Computed static permittivity and maximum zone-centre phonon frequency without LO shift of crystals of three elements

For 17 crystals of three elements, the table gives static permittivity and maximum zone-centre phonon frequency without LO shift. The values come from r2SCAN calculations run in the unnamed plane-wave code.

| crystal | structure | static relative permittivity | max. phonon at Γ, no LO shift (cm⁻¹) |
|---|---|---|---|
| LiYO2 | P6_3/mmc | 17 | 895.47 |
| Ba4Ta2O9 | P6_3/m | 17 | 803.54 |
| ThTi2O6 | C2/c | 34 | 733.44 |
| Zr3HfO8 | P-42m | 64 | 719.85 |
| RbSbF6 | R-3 | 5 | 638.40 |
| Mg4ClF7 | Pm | 4 | 537.16 |
| Mg5CdTe6 | P31m | 8 | 261.60 |
| Li3TaO4 | Pmn2_1 | 6 | 847.59 |
| MgCO3 | R-3c | 7 | 1458.18 |
| LaNbS4 | I4_1/a | 21 | 422.82 |
| Hf2GeN4 | I-42d | 27 | 795.56 |
| Be5CdTe6 | P31m | 9 | 476.92 |
| ThHf2O6 | C2/m | 17 | 728.56 |
| TaCu3Se4 | P-43m | 7 | 279.61 |
| AlPO4 | I-4 | 4 | 1117.17 |
| ScCuS2 | I-42d | 10 | 363.77 |
| YHO2 | Pmn2_1 | 12 | 3092.08 |

Maximum zone-centre phonon frequency without LO shift does not follow static permittivity in any clear way here. YHO2 and Mg5CdTe6 mark the two ends of the range in maximum zone-centre phonon frequency without LO shift, with 3092.08 cm⁻¹ and 261.60 cm⁻¹.